# Calculated maximum shift of a host atom and density of states near the Fermi level for point defects in crystals that contain silicon

Below you'll find maximum shift of a host atom and density of states near the Fermi level for 11 point defects in crystals that contain silicon. These are calculated values (r2SCAN, run in the unnamed code).

| crystal | crystal structure | defect | max. shift of a host atom (Å) | DOS within 0.4 eV of the Fermi level (states/eV per atom) |
|---|---|---|---|---|
| Ti2TaVSi4 | Pmm2 | Ta-on-V antisite, cell of 32 atoms | 0.145 | 0.492 |
| Ti2NiPtSi2 | Pmn2_1 | Si vacancy (next to 3 Ni, 1 Pt and 5 Ti), cell of 23 atoms | 0.192 | 0.602 |
| Zr2PtIr3Si4 | P-4m2 | Zr-on-Ir antisite (4-fold site), cell of 40 atoms | 0.214 | 0.336 |
| WSi2 | I4/mmm | C interstitial, cell of 28 atoms | 0.229 | 0.134 |
| W3MoSi8 | P2/m | C interstitial, cell of 25 atoms | 0.253 | 0.133 |
| Sc4Ir7Si6 | Im-3m | N interstitial, cell of 35 atoms | 0.263 | 0.361 |
| ZrSi2 | Fddd | N interstitial, cell of 37 atoms | 0.271 | 0.298 |
| ThFe2Si2 | I4/mmm | Fe interstitial, cell of 26 atoms | 0.275 | 0.619 |
| Nb10Si6C | P-31m | Nb interstitial, cell of 35 atoms | 0.281 | 0.457 |
| Si4GeC | P3m1 | Si vacancy (next to 1 Ge and 3 Si), cell of 23 atoms | 0.350 | 0.202 |
| SiGeSn2 | P3m1 | Ge vacancy (next to 4 Si), cell of 31 atoms | 2.347 | 0.200 |

There's no clear trend linking the maximum shift of a host atom to the density of states near the Fermi level among these crystals. The Si vacancy in Si4GeC and the Ge vacancy in SiGeSn2 are practically tied on density of states near the Fermi level (0.202 states/eV per atom vs. 0.200 states/eV per atom), while the maximum shift of a host atom differs clearly (0.350 Å vs. 2.347 Å). The Fe interstitial in ThFe2Si2 has the highest density of states near the Fermi level in the table (0.619 states/eV per atom), and the C interstitial in W3MoSi8 has the lowest density of states near the Fermi level (0.133 states/eV per atom).